**Crystals of three elements: elastic constant C33 and volume per atom**

The elastic constant C33 and volume per atom shown below were computed for 20 crystals of three elements using WC in SIESTA.

```
crystal   structure  C33 (GPa)  volume per atom (Å³)
CdSnSb2       I-42d      57.68                  34.9
Hg2TeSe         R3m      78.44                  32.1
Ba3AgN     P6_3/mmc      57.26                  31.8
Mg2TeSe         R3m      65.53                  30.3
ZnSiTe3         R3c      93.19                  25.9
Zn2TeSe         R3m     100.46                  25.8
Zn2TeSe        P3m1     113.05                  25.2
BaAg2Se2     I4/mmm      93.89                  24.4
BaAu2Se2     I4/mmm      95.72                  24.1
Zn2TeS         P3m1     118.29                  23.4
TlCuS2        P-4m2      78.15                  22.3
GaCuSe2       I-42d      88.28                  22.2
ZnSiAs2       I-42d     118.57                  21.6
Na7AgO4        R-3m      50.28                  20.1
CuPtSn2       P-3m1     185.91                  19.6
TiPb2O4      I4/mmm     210.78                  14.0
Mg3SeO2       P-3m1     175.71                  13.0
CaCuO2       P4/mmm     193.43                  11.6
Mg3BN3       P4/mmm     267.64                  10.9
Sc2GaN3      I4/mmm     361.11                  10.8
```

Among these crystals, Sc2GaN3 has the highest elastic constant C33, at 361.11 GPa, while Na7AgO4 has the lowest, at 50.28 GPa. A larger volume per atom generally goes along with a lower elastic constant C33 in this set. An example of an exception is provided by Zn2TeSe (R3m) and Na7AgO4. The volume per atom is larger for Zn2TeSe (R3m) (25.8 Å³) than for Na7AgO4 (20.1 Å³), but the elastic constant C33 is higher for Zn2TeSe (R3m), at 100.46 GPa against 50.28 GPa. The mean elastic constant C33 is 228.67 GPa among the 3 crystals that contain nitrogen and 112.79 GPa among the remaining ones.